# Computed volume per atom and density of crystals of 5 elements

Calculations with MACE-MPA-0 in MACE give the volume per atom and density of 16 crystals of 5 elements. The table collects the results. The mean atomic mass depends only on the formula. It is therefore not an outcome of the calculations.

```
crystal        structure  volume per atom (Å³)  density (g/cm³)  mean atomic mass (u)
CuAg2AuPd2Sn2         Pm                17.516             11.0                115.81
SrMgHfTiO6          Pmmm                12.776              5.6                 43.43
Ba2GeTeSe2S           Pm                33.493              4.7                 94.98
Cd2Pb4TeSe4S        Amm2                28.826              7.3                127.43
HfTi4RuC2N4           C2                 9.978              7.6                 45.92
LiGaInCuO4          P3m1                12.803              5.2                 39.88
NaAlAgBS4            I-4                19.597              3.1                 37.11
CsLiTaNbO6           R3m                14.153              6.0                 50.97
LaNbPb2S3O3         Pmm2                24.529              5.4                 79.04
Sc2AlGaCd2O8          Pm                12.440              5.1                 38.53
ZnCdGePbO6            R3                12.324              7.5                 55.36
Zn2CdHg3Se3S3       P31m                26.364              6.2                 98.17
GeSnBi2Sb2Te8         P2                34.928              6.4                133.83
NaNbSnBiO6         F-43m                15.189              5.9                 53.96
Al2B2AsPN2          P3m1                12.170              3.6                 26.19
MgGaInSnN4            Pm                14.106              5.6                 47.95
```

The volume per atom spans a range from 9.978 Å³ for HfTi4RuC2N4 to 34.928 Å³ for GeSnBi2Sb2Te8. The mean atomic mass and the volume per atom tend to rise together. Where the mean atomic mass is higher, the volume per atom is mostly larger too.

Compare ZnCdGePbO6 and NaAlAgBS4. The mean atomic mass of ZnCdGePbO6 is higher, at 55.36 u against 37.11 u. Yet its volume per atom is smaller: 12.324 Å³ against 19.597 Å³. Consider the 3 crystals that contain tellurium. Their mean volume per atom is 32.416 Å³. The remaining crystals average 15.688 Å³.